# Lattice parameter a and density calculated for crystals of space group Pm-3m that contain nitrogen

The table gives the lattice parameter a and density calculated for 8 crystals of space group Pm-3m that contain nitrogen. The calculations were performed with VASP at the PBE+rVV10L level. Unlike the other columns, the mean atomic mass is determined by the composition alone and was not calculated.

| crystal | mean atomic mass (u) | a (Å) | density (g/cm³) |
|---|---|---|---|
| Al3InN4 | 31.47 | 4.28 | 5.343 |
| Sc3InN4 | 38.21 | 4.56 | 5.358 |
| Ti3InN4 | 39.31 | 4.37 | 6.238 |
| Y3InN4 | 54.70 | 4.85 | 6.351 |
| ZnNi3N | 51.09 | 3.75 | 8.019 |
| InNi3N | 60.98 | 3.86 | 8.784 |
| CdNi3N | 60.50 | 3.85 | 8.836 |
| Mn3RhN | 56.35 | 3.74 | 8.919 |

A tendency for the mean atomic mass to be higher in crystals whose density is higher can be seen in the table. A deviation is observed for Mn3RhN compared with InNi3N. Its density is higher (8.919 g/cm³ against 8.784 g/cm³), but its mean atomic mass (56.35 u) is lower than that of InNi3N (60.98 u). When the crystals are grouped, the 5 that contain indium show a mean density of 6.415 g/cm³, while the remainder show 8.591 g/cm³. Among the crystals considered, Mn3RhN has the highest density, at 8.919 g/cm³, while the lowest density, 5.343 g/cm³, is obtained for Al3InN4.